Crystals of the WC type that contain cobalt: Fermi velocity, density of states near the Fermi level and lattice parameter c

Calculated values (LDA, VASP) of the Fermi velocity, density of states near the Fermi level and lattice parameter c for 6 crystals of the WC type that contain cobalt follow.

```
crystal	mean Fermi velocity (×10⁵ m/s)	DOS within 0.2 eV of the Fermi level (states/eV per atom)	c (Å)
MnCo	3.3	1.2	3.863
CoCu	2.8	1.2	4.111
TiCo	2.3	1.3	3.721
CoAg	2.6	1.3	4.392
CoW	3.3	1.1	4.118
CoP	4.0	0.7	2.452
```

Where the density of states near the Fermi level is higher, the Fermi velocity is mostly lower. Of all entries, CoP has the highest Fermi velocity, at 4.0 ×10⁵ m/s, and TiCo the lowest, at 2.3 ×10⁵ m/s.